Calculated mean nearest-neighbour distance and Young's modulus for crystals that contain manganese

None of the values in this table are measured. The mean nearest-neighbour distance and Young's modulus of these 16 crystals that contain manganese come from PET-OMat-S calculations carried out in UPET.

| crystal | mean nearest-neighbour distance (Å) | Young's modulus (GPa) |
|---|---|---|
| MnFePd6 (Fm-3m) | 2.7602 | 160.9 |
| MnAl2W (P4/mmm) | 2.7367 | 184.2 |
| MnAl3 (Cu3Au type) | 2.7352 | 152.4 |
| MnCo2RuPb2 (P-3m1) | 2.6700 | 108.9 |
| Mn2NiPd (I4/mmm) | 2.6288 | 120.2 |
| MnCoNi3Pt3 (Pmm2) | 2.5858 | 230.7 |
| MnCdSe2 (Cm) | 2.5814 | 35.0 |
| MnFe2Co8Pt (Pmm2) | 2.4971 | 198.8 |
| Mn3Co (P4/mmm) | 2.4913 | 159.1 |
| MnFe2Co (R3m) | 2.4369 | 251.2 |
| MnFeNi2Ge2 (P-3m1) | 2.4291 | 141.2 |
| Mn3CoNi2P3 (Amm2) | 2.2549 | 198.1 |
| Mn3Fe3Sn2N2 (P-4m2) | 2.1241 | 121.1 |
| Mn6ZnAgC2 (P4/mmm) | 2.0960 | 164.5 |
| MnCoB4 (Pmm2) | 1.8712 | 408.9 |
| LiMnAsO4 (I-4) | 1.8220 | 46.0 |

In this table there is no clear relation between mean nearest-neighbour distance and Young's modulus. Take MnCoNi3Pt3 and MnCdSe2. Their mean nearest-neighbour distances are close, 2.5858 Å and 2.5814 Å, while their Young's moduli are clearly apart, 230.7 GPa and 35.0 GPa.